## The band gaps of crystals of space group R3

The table lists the band gaps of 11 crystals of space group R3, calculated with PBEsol in FLEUR. All structures had been relaxed with LDA prior to the calculations reported here. Mean atomic masses in the table follow from the formulas and are not outputs of the calculations.

| crystal | band gap (eV) | mean atomic mass (u) |
|---|---|---|
| ScAl2GaO6 | 4.7 | 26.5 |
| Mg2TiGeO6 | 3.4 | 26.5 |
| YScAl2O6 | 4.5 | 28.4 |
| SrSc2TiO6 | 3.5 | 32.1 |
| Fe3RuC4 | 0.2 | 39.6 |
| MnCr3Si4 | 0.0 | 40.4 |
| ScIn3O6 | 2.3 | 48.5 |
| Ni4Si3Ge | 0.0 | 49.0 |
| LuGaIn2O6 | 2.2 | 57.0 |
| GaIn2BiO6 | 1.7 | 60.4 |
| Ni3PtSi4 | 0.0 | 60.4 |

The mean atomic mass hardly distinguishes ScIn3O6 from Ni4Si3Ge, at 48.5 u and 49.0 u, whereas the band gap differs clearly: 2.3 eV against 0.0 eV. Crystals with a higher mean atomic mass generally have a smaller band gap.

LuGaIn2O6 has a higher mean atomic mass than MnCr3Si4 (57.0 u against 40.4 u), yet its band gap is larger, at 2.2 eV against 0.0 eV. A mean band gap of 3.2 eV applies to the 7 crystals that contain oxygen, while the rest average 0.1 eV.